Here are 9 crystals that contain magnesium. We calculated their transverse speed of sound and density with PET-OMAD-S, using UPET. The mean atomic mass is here for reference. It's fixed by the formula, not computed.

```json
[
  {"crystal": "MgGeS3 (R-3)", "mean atomic mass (u)": 38.62, "transverse speed of sound (km/s)": 3.070, "density (g/cm³)": 3.421},
  {"crystal": "Mg5Te3Se2 (R3m)", "mean atomic mass (u)": 66.23, "transverse speed of sound (km/s)": 1.703, "density (g/cm³)": 3.626},
  {"crystal": "MgGeN2 (P3m1)", "mean atomic mass (u)": 31.24, "transverse speed of sound (km/s)": 3.877, "density (g/cm³)": 4.328},
  {"crystal": "Mg4GePb (P4/mmm)", "mean atomic mass (u)": 62.84, "transverse speed of sound (km/s)": 2.616, "density (g/cm³)": 4.366},
  {"crystal": "Y3Mg2Tl (P-3m1)", "mean atomic mass (u)": 86.62, "transverse speed of sound (km/s)": 1.918, "density (g/cm³)": 5.495},
  {"crystal": "MgHgTe2 (P-4m2)", "mean atomic mass (u)": 120.02, "transverse speed of sound (km/s)": 1.206, "density (g/cm³)": 5.871},
  {"crystal": "MgHgS2 (P4/mmm)", "mean atomic mass (u)": 72.25, "transverse speed of sound (km/s)": 2.310, "density (g/cm³)": 6.306},
  {"crystal": "MgPb3S4 (Pm-3m)", "mean atomic mass (u)": 96.77, "transverse speed of sound (km/s)": 2.132, "density (g/cm³)": 6.671},
  {"crystal": "Mg3Ag13 (P4mm)", "mean atomic mass (u)": 92.20, "transverse speed of sound (km/s)": 2.057, "density (g/cm³)": 9.093}
]
```

Now compare the mean atomic mass with the transverse speed of sound. A higher mean atomic mass mostly comes with a lower transverse speed of sound. But look at MgPb3S4 and Mg5Te3Se2. MgPb3S4 has the higher mean atomic mass, 96.77 u against 66.23 u. Yet its transverse speed of sound is higher: 2.132 km/s against 1.703 km/s. Mean transverse speed of sound: 3.188 km/s for the 3 crystals that contain germanium, 1.888 km/s for the others. For the transverse speed of sound, the two ends are MgGeN2 at 3.877 km/s and MgHgTe2 at 1.206 km/s.